Here we have 11 crystals of the NiAs type, and for each one the table lists the lattice parameter c and volume per atom, which we calculated with MS2 in VASP.

```
crystal,c (Å),volume per atom (Å³)
VN,5.294,8.6
GaN,5.027,9.6
BP,5.015,10.1
ZrN,5.471,12.0
NbS,6.698,15.7
NbP,6.396,16.2
SiGe,5.805,17.6
InP,6.499,20.7
PdBi,5.653,22.1
MgTe,6.796,25.9
BiSb,7.740,31.4
```

For volume per atom, the two ends are BiSb at 31.4 Å³ and VN at 8.6 Å³. So lattice parameter c and volume per atom tend to rise together, and a larger lattice parameter c generally means a larger volume per atom. If you compare NbS with PdBi, it goes against the trend. NbS has the larger lattice parameter c (6.698 Å against 5.653 Å), and still its volume per atom (15.7 Å³) is smaller than that of PdBi (22.1 Å³). Compare NbS and MgTe. Their lattice parameter c is nearly the same, 6.698 Å and 6.796 Å, but their volume per atom differs clearly, 15.7 Å³ against 25.9 Å³. Averaged over the 3 crystals that contain nitrogen, the volume per atom is 10.1 Å³, while the others come to 20.0 Å³.